Net spin moment per atom and lattice parameter a across crystals of space group P3m1 that contain selenium

This table lists the net spin moment per atom and lattice parameter a of 9 crystals of space group P3m1 that contain selenium. We calculate all values with rev-vdW-DF2 in VASP 6.6.1.

```
crystal,net moment per atom (μB),a (Å)
V3WTe6Se2,0.20,3.508
V2PtSnSe8,0.19,3.647
V2WSe4S2,0.19,3.255
ReSnSeS3,0.14,3.569
VPt3Se7S,0.11,3.708
ZrReSnSe6,0.09,3.714
VW3SeS7,0.06,3.185
ReWTeSe3,0.05,3.413
ReMoTeSe3,0.00,3.411
```

In these data, the net spin moment per atom does not follow the lattice parameter a in any clear way. The 4 crystals that contain rhenium have a mean net spin moment per atom of 0.07 μB. The others average 0.15 μB. At 0.20 μB, the net spin moment per atom of V3WTe6Se2 is the largest in the table. ReMoTeSe3 sits at the other end with 0.00 μB.